Crystals of space group P6/mmm: Fermi velocity and volume per atom

The table lists the Fermi velocity and volume per atom of 15 crystals of space group P6/mmm, all calculated with r2SCAN in VASP.

| crystal | mean Fermi velocity (×10⁵ m/s) | volume per atom (Å³) |
|---|---|---|
| VAl2 | 2.425 | 14.471 |
| VGa2 | 2.780 | 14.309 |
| BaSb2 | 4.558 | 36.642 |
| VB2 | 5.102 | 7.769 |
| ScAl2 | 5.850 | 18.256 |
| BaSi2 | 5.871 | 24.997 |
| MoP2 | 5.945 | 13.841 |
| YHg2 | 6.074 | 24.005 |
| ScC2 | 6.716 | 8.424 |
| LuSi2 | 7.386 | 18.010 |
| BaAu2 | 7.435 | 28.239 |
| TaC2 | 7.946 | 9.194 |
| ZrC2 | 8.630 | 9.846 |
| YP2 | 10.297 | 18.655 |
| LiCu2 | 10.386 | 12.337 |

Sorting the crystals by volume per atom leaves their Fermi velocity without any recognisable pattern. At 10.386 ×10⁵ m/s, the Fermi velocity of LiCu2 is the highest in the table. At the other end stands VAl2, whose Fermi velocity of 2.425 ×10⁵ m/s is the lowest.